Computed band gaps of selected crystals of three elements

For 7 crystals of three elements, the band gaps were calculated with the unnamed code at the PBEsol level and are given in the table. The column of mean atomic mass is derived from the formula of each crystal rather than calculated.

```
crystal	mean atomic mass (u)	band gap (eV)
Al3InN4 (Pm)	31.5	2.1
SrSnO3 (I4/mcm)	50.9	1.9
YbAl2Ni (Cmcm)	71.4	0.0
BaHfS3 (Pnma)	82.4	1.1
GaGeTe (R-3m)	90.0	0.1
VZn7Te8 (F-43m)	95.6	0.0
La2In8Rh (P4/mmm)	118.1	0.0
```

A larger band gap usually goes together with a lower mean atomic mass in this table. The trend is broken by GaGeTe and YbAl2Ni. With 0.1 eV, GaGeTe has a larger band gap than YbAl2Ni with 0.0 eV, but the mean atomic mass of GaGeTe (90.0 u) is higher than that of YbAl2Ni (71.4 u).